Calculated density, Young's modulus and mean nearest-neighbour distance of crystals of space group Cmmm

For 12 crystals of space group Cmmm I ran SevenNet-l3i5 calculations in SevenNet 0.13.0. The table shows the resulting density, Young's modulus and mean nearest-neighbour distance. I didn't compute the mean atomic mass. It is simply worked out from the formula.

```
crystal	mean atomic mass (u)	density (g/cm³)	Young's modulus (GPa)	mean nearest-neighbour distance (Å)
Pb4TeSe3	149.2	7.893	53.72	3.12
Mn3Zn4Pt	77.7	9.263	79.93	2.65
HfTa3O8	70.8	11.113	91.86	2.17
Al2CuIr	77.4	7.864	141.27	2.56
LaTaO4	64.0	7.043	143.17	2.07
LaNiPt4	163.0	14.880	148.68	2.71
BiVO4	54.0	6.935	165.14	2.00
YAl3N4	28.2	4.686	215.22	2.08
CoWMoB2	72.1	11.429	298.04	2.11
ZrSiO4	30.6	4.760	310.14	1.87
HfSiO4	45.1	7.243	326.33	1.86
TiSiO4	23.3	4.149	335.17	1.84
```

I get the highest Young's modulus for TiSiO4, 335.17 GPa, and the lowest Young's modulus for Pb4TeSe3, 53.72 GPa. As a rough trend, the entries with a higher Young's modulus have a smaller mean nearest-neighbour distance.

It doesn't hold for every pair. For LaNiPt4 I get a Young's modulus of 148.68 GPa and a mean nearest-neighbour distance of 2.71 Å, for HfTa3O8 a Young's modulus of 91.86 GPa and a mean nearest-neighbour distance of 2.17 Å, so LaNiPt4 has the higher Young's modulus but its mean nearest-neighbour distance is larger. Going down the group (TiSiO4 335.17 GPa, ZrSiO4 310.14 GPa, HfSiO4 326.33 GPa), the Young's modulus doesn't change in one direction all the way. Taking only the 3 crystals that contain silicon, the average Young's modulus is 323.88 GPa. The remaining crystals average 148.56 GPa.